The work function, density of states near the Fermi level and net spin moment per atom were calculated for 8 films that contain iron. The method is vdW-DF-C09. The program is SIESTA. The geometries used here were relaxed with another method, PBEsol.

```
crystal          crystal structure                     film  work function (eV)  DOS within 0.2 eV of the Fermi level (states/eV per atom)  net moment per atom (μB)
Fe2O3(10-11)                  R-3c                    5.8 Å                5.12                                                       0.80                     0.785
FeGe(10-10)                 P6/mmm                    5.7 Å                4.38                                                       0.68                     0.897
Mn3Fe3Sn2(0001)                  –   8 Å, Fe at the surface                4.55                                                       0.99                     1.349
LaFeSi(100)                 P4/nmm                    4.0 Å                2.62                                                       0.43                     0.314
FeNi(001)                     C2/m                    4.3 Å                3.97                                                       1.04                     1.792
FeNi3(111)              Cu3Au type                    8.1 Å                5.08                                                       0.83                     1.172
FeMoSi2(001)                  P2_1                    4.7 Å                3.87                                                       0.90                     0.617
Al5Fe2Ni7(110)                   –  14 Å, Fe at the surface                4.51                                                       0.65                     0.505
```

Crystals with a larger net spin moment per atom mostly have a higher density of states near the Fermi level. FeGe(10-10) is an exception. Its net spin moment per atom is larger than that of FeMoSi2(001) (0.897 μB against 0.617 μB). But its density of states near the Fermi level is lower: 0.68 states/eV per atom against 0.90 states/eV per atom. The net spin moment per atom is largest for FeNi(001) (1.792 μB) and smallest for LaFeSi(100) (0.314 μB).